The volume per atom and formation energy of crystals of three elements

The table below lists the volume per atom and formation energy of 9 crystals of three elements. All values were calculated with PBE using CP2K. It is known that PBE usually overestimates volumes slightly. The densities are correspondingly slightly too low.

```
crystal	structure	volume per atom (Å³)	formation energy (eV/atom)
Na6TeC	Pmmm	33.29	0.26
Si3GeSn4	Cm	28.61	0.15
Si4Ge3Sn3	Imm2	25.95	0.13
Ta2ZnMo	Heusler	16.66	0.05
Pb2TeS	R-3m	31.17	-0.46
ScInO3	C2/m	13.12	-2.45
LaRu4As12	Im-3	18.92	-0.45
TaNbO5	Pmn2_1	14.15	-2.80
Ti3Ta2Al11	P4mm	15.97	-0.36
```

In general, a higher formation energy is accompanied by a larger volume per atom, although the relation is not strict. An exception is provided by Ta2ZnMo and Pb2TeS. The formation energy is higher for Ta2ZnMo, at 0.05 eV/atom compared with -0.46 eV/atom, yet the volume per atom of Ta2ZnMo is smaller, at 16.66 Å³ compared with 31.17 Å³. Of all entries, the volume per atom of Na6TeC is the largest, with 33.29 Å³. The volume per atom of ScInO3 is the smallest, with 13.12 Å³.